### Maximum lasting d-shell moment and maximum instantaneous d-shell moment in a set of crystals of space group Cmmm that contain oxygen

The maximum lasting d-shell moment and maximum instantaneous d-shell moment shown below were not measured but calculated, with PBEsol+DMFT in w2dynamics, for 16 crystals of space group Cmmm that contain oxygen. It is important to know that the atomic positions and cell shapes came from an earlier relaxation with r2SCAN. The DMFT results are for the paramagnetic state at 600 K.

| crystal | max. lasting moment of a d shell (μB) | max. instantaneous moment of a d shell (μB) |
|---|---|---|
| BaMn3O4 | 4.8 | 4.805 |
| BaCr3O4 | 3.9 | 3.916 |
| Sr4WMoO8 | 1.7 | 2.272 |
| RuGeO4 | 1.7 | 2.059 |
| BaNi3O4 | 1.8 | 1.907 |
| Ta2NiO6 | 1.9 | 1.899 |
| V4C3O | 0.1 | 1.758 |
| Ta2PdO6 | 1.6 | 1.681 |
| LuMoO4 | 0.9 | 1.651 |
| InMoO4 | 0.9 | 1.650 |
| Sr3Ca3V4O14 | 0.6 | 1.630 |
| Hf3NbO8 | 0.9 | 1.480 |
| NbRuO4 | 0.9 | 1.392 |
| Ta2CuO6 | 0.9 | 0.976 |
| SrCu3O4 | 0.5 | 0.910 |
| Sr2Cu3O5 | 0.3 | 0.907 |

If we sort the table by maximum instantaneous d-shell moment, BaMn3O4 comes out on top with 4.805 μB, and Sr2Cu3O5 sits at the bottom with 0.907 μB. As a rule of thumb for this table, a larger maximum instantaneous d-shell moment mostly comes with a larger maximum lasting d-shell moment, even if not every pair of crystals follows it. Not every pair follows the trend, however. V4C3O has a larger maximum instantaneous d-shell moment than NbRuO4, with 1.758 μB compared with 1.392 μB, but its maximum lasting d-shell moment of 0.1 μB is smaller than the 0.9 μB of NbRuO4. Averaged over the 3 crystals that contain barium, the maximum instantaneous d-shell moment is 3.543 μB. For all the other crystals, the average is 1.559 μB.